For this part of the report we calculated the mean nearest-neighbour distance and minimum direct gap of 12 crystals that contain molybdenum using vdW-DF-cx in SIESTA, and the results are collected in the table. We did not need any calculation for the mean atomic mass, because it comes straight from the formula.

| crystal | mean nearest-neighbour distance (Å) | minimum direct gap (eV) | mean atomic mass (u) |
|---|---|---|---|
| ZrMo2O8 (C2/c) | 1.84 | 2.82 | 37.37 |
| KLaMgMoO6 (F-43m) | 2.10 | 1.94 | 39.43 |
| WMo3S8 (Cm) | 2.41 | 1.45 | 60.68 |
| Mo2SeS3 (Cm) | 2.43 | 1.46 | 61.18 |
| WMoS4 (Cm) | 2.41 | 1.58 | 68.01 |
| WMo3Se2S6 (Pmm2) | 2.43 | 1.28 | 68.50 |
| Mo2Se3S (P3m1) | 2.51 | 1.19 | 76.81 |
| Mo4Te3S5 (Pm) | 2.50 | 0.99 | 77.24 |
| MoTeSe (P6_3mc) | 2.62 | 1.23 | 100.84 |
| WMoTeSe3 (P3m1) | 2.58 | 0.89 | 107.38 |
| WMoTe4 (P-6m2) | 2.74 | 0.91 | 131.70 |
| WMoTe4 (P-3m1) | 2.74 | 0.92 | 131.70 |

Crystals with a larger minimum direct gap mostly have a lower mean atomic mass. WMoS4 and WMo3S8 depart from this pattern. The minimum direct gap is larger for WMoS4 (1.58 eV) than for WMo3S8 (1.45 eV), yet the mean atomic mass of WMoS4, at 68.01 u, is higher than the 60.68 u found for WMo3S8. For the 5 crystals in the table that contain tellurium, the mean minimum direct gap comes to 0.99 eV. For all the others it is 1.67 eV.